## Change in volume per atom and substitution energy of gold-doped crystals

For 7 gold-doped crystals, the table gives the change in volume per atom and substitution energy as obtained from PET-OMat-S calculations carried out with UPET.

```
crystal    crystal structure                      defect  change in volume (%)  substitution energy (eV)
MoN                 P6_3/mmc  Au-doped, cell of 32 atoms                  1.77                     5.250
Mg2ZnO3                 P2/m  Au-doped, cell of 48 atoms                  2.06                     4.869
CoPdSi4               P4/mmm  Au-doped, cell of 24 atoms                  1.32                     1.380
LaGa2PtIr               Cmme  Au-doped, cell of 30 atoms                  0.50                     0.800
CdSiP2                 I-42d  Au-doped, cell of 40 atoms                 -0.75                     0.506
ZrCuSi2               P4/nmm  Au-doped, cell of 32 atoms                  1.35                     0.334
Th8Cd3Cu                P422  Au-doped, cell of 24 atoms                 -0.82                    -1.163
```

There is a general tendency in the table for the change in volume per atom to be larger when the substitution energy is higher. An exception is found in Au-doped LaGa2PtIr and Au-doped ZrCuSi2, where the crystal with the higher substitution energy, Au-doped LaGa2PtIr (0.800 eV against 0.334 eV), has the smaller change in volume per atom, 0.50 % against 1.35 %. The substitution energy ranges from -1.163 eV for Au-doped Th8Cd3Cu to 5.250 eV for Au-doped MoN. We treat the defects as neutral and give their energies for the exchange of atoms with the pure elements.